## Table of selenium-doped crystals that contain sulfur with change in volume per atom, distance to the site's neighbours and substitution energy

The numbers below are calculated, not measured: change in volume per atom, distance to the site's neighbours and substitution energy for 12 selenium-doped crystals that contain sulfur, obtained with r2SCAN in the unnamed code.

| crystal | crystal structure | defect | change in volume (%) | mean distance to neighbours (Å) | substitution energy (eV) |
|---|---|---|---|---|---|
| Cu2ZnSnS4 | I-42m | Se-doped, cell of 32 atoms | 2.3 | 2.68 | 3.679 |
| CuCSN | R3m | Se-doped, cell of 32 atoms | 1.8 | 1.81 | 0.564 |
| NbSnS2 | P6_3/mmc | Se-doped, cell of 32 atoms | 0.8 | 2.58 | 0.547 |
| Sc2S3 | Fddd | Se-doped, cell of 40 atoms | 0.5 | 2.67 | 0.469 |
| LaMo6S8 | R-3 | Se-doped, cell of 30 atoms | 0.9 | 2.62 | 0.441 |
| CdAg2SiS4 | Pmn2_1 | Se-doped, cell of 32 atoms | 0.9 | 2.27 | 0.344 |
| SrS | rock salt | Se-doped, cell of 54 atoms | 0.5 | 3.07 | 0.281 |
| In2S3 | R-3c | Se-doped, cell of 40 atoms | 0.6 | 2.71 | 0.279 |
| Ag2HgGeTe3S | Cm | Se-doped, cell of 32 atoms | 0.7 | 2.53 | 0.081 |
| Ba2CuHgS4 | P4/mmm | Se-doped, cell of 32 atoms | 0.7 | 2.43 | 0.046 |
| ZnCd2Hg3Te3S3 | Cm | Se-doped, cell of 36 atoms | 0.7 | 2.44 | -0.091 |
| Ga2TeS2 | I4_1md | Se-doped, cell of 30 atoms | -0.8 | 2.37 | -0.352 |

Of all the entries, Se-doped Ga2TeS2 has the lowest substitution energy (-0.352 eV), while Se-doped Cu2ZnSnS4 has the highest (3.679 eV). As a rough rule, crystals with a larger change in volume per atom here also tend to have a higher substitution energy, though not in every case. Compare Se-doped Ag2HgGeTe3S with Se-doped Sc2S3. Although Se-doped Ag2HgGeTe3S has the larger change in volume per atom, 0.7 % against 0.5 %, its substitution energy of 0.081 eV is lower than that of Se-doped Sc2S3, 0.469 eV. The mean substitution energy is 1.430 eV for the 3 crystals that contain copper and 0.222 eV for all the others.

Note on conventions: neutral defects only, and energies relative to the pure elements as the source or sink of atoms.